Below are the transverse speed of sound and volume per atom of 13 crystals of space group R-3m. All values come from calculations with PET-OMat-S in UPET.

| crystal | transverse speed of sound (km/s) | volume per atom (Å³) |
|---|---|---|
| Y4MgScRh2 | 1.697 | 23.27 |
| ZrHf | 1.857 | 22.80 |
| Sr2Pd3Pt | 1.941 | 20.70 |
| LaCu2Si | 2.367 | 18.58 |
| CoNiTe2 | 1.493 | 18.48 |
| Rh4PbAs | 1.580 | 17.84 |
| Ta2Re3 | 2.624 | 16.21 |
| Co4RuSi10 | 3.531 | 13.30 |
| Ti3Co4Cu | 2.448 | 12.48 |
| Hf3NbC4 | 3.895 | 12.22 |
| CoCu4 | 2.514 | 11.59 |
| Hf4VN5 | 3.314 | 11.15 |
| ZrSi5N8 | 6.534 | 9.42 |

On the whole, the volume per atom and the transverse speed of sound move in opposite directions: where the volume per atom is larger, the transverse speed of sound is mostly lower. Compare ZrHf with CoNiTe2: the volume per atom is larger for ZrHf (22.80 Å³) than for CoNiTe2 (18.48 Å³), while the transverse speed of sound of ZrHf (1.857 km/s) is higher than that of CoNiTe2 (1.493 km/s). This is an exception to the tendency. The largest volume per atom belongs to Y4MgScRh2, at 23.27 Å³. The smallest volume per atom belongs to ZrSi5N8, at 9.42 Å³.